Computed band gap and ionisation energy for a set of films that contain silicon

The following table holds the band gap and ionisation energy of 11 films that contain silicon. The values come from calculations in VASP with r2SCAN. All calculations start from structures relaxed earlier with PBE.

<table>
<tr><th>crystal</th><th>crystal structure</th><th>film</th><th>band gap (eV)</th><th>ionisation energy (eV)</th></tr>
<tr><td>SiO2(100)</td><td>rutile</td><td>19.0 Å</td><td>5.212</td><td>8.84</td></tr>
<tr><td>SiGeO4(001)</td><td>P2/c</td><td>9.3 Å</td><td>3.796</td><td>7.88</td></tr>
<tr><td>SiC(10-10)</td><td>wurtzite</td><td>8.0 Å, H-capped</td><td>3.389</td><td>5.17</td></tr>
<tr><td>SnSiO4(100)</td><td>P-42_1m</td><td>9.1 Å</td><td>2.386</td><td>7.78</td></tr>
<tr><td>Si3Sn(11-20)</td><td>P3m1</td><td>6.1 Å, H-capped</td><td>2.275</td><td>5.29</td></tr>
<tr><td>SiGe5(100)</td><td>Imm2</td><td>4.0 Å, H-capped</td><td>2.186</td><td>5.16</td></tr>
<tr><td>SiGe3(10-10)</td><td>P6_3mc</td><td>3.5 Å, H-capped</td><td>1.913</td><td>5.09</td></tr>
<tr><td>SiGe(110)</td><td>zinc blende</td><td>7.9 Å, H-capped</td><td>1.509</td><td>4.77</td></tr>
<tr><td>Si3H(111)</td><td>–</td><td>10 Å, H-capped, H at the surface</td><td>1.371</td><td>4.99</td></tr>
<tr><td>CdSiAs2(110)</td><td>I-42d</td><td>4.2 Å</td><td>1.234</td><td>5.61</td></tr>
<tr><td>Si2Sn(010)</td><td>Imm2</td><td>18.6 Å, H-capped</td><td>0.687</td><td>4.58</td></tr>
</table>

The band gap is largest for SiO2(100), at 5.212 eV, and smallest for Si2Sn(010), at 0.687 eV. In most cases, a larger band gap goes with a higher ionisation energy.

The tendency does not hold for SiGe5(100) compared with CdSiAs2(110). Although the band gap of SiGe5(100) is larger, at 2.186 eV against 1.234 eV, its ionisation energy of 5.16 eV is lower than the 5.61 eV of CdSiAs2(110). For the 3 crystals that contain oxygen, the mean band gap is 3.798 eV. The remaining entries average 1.821 eV.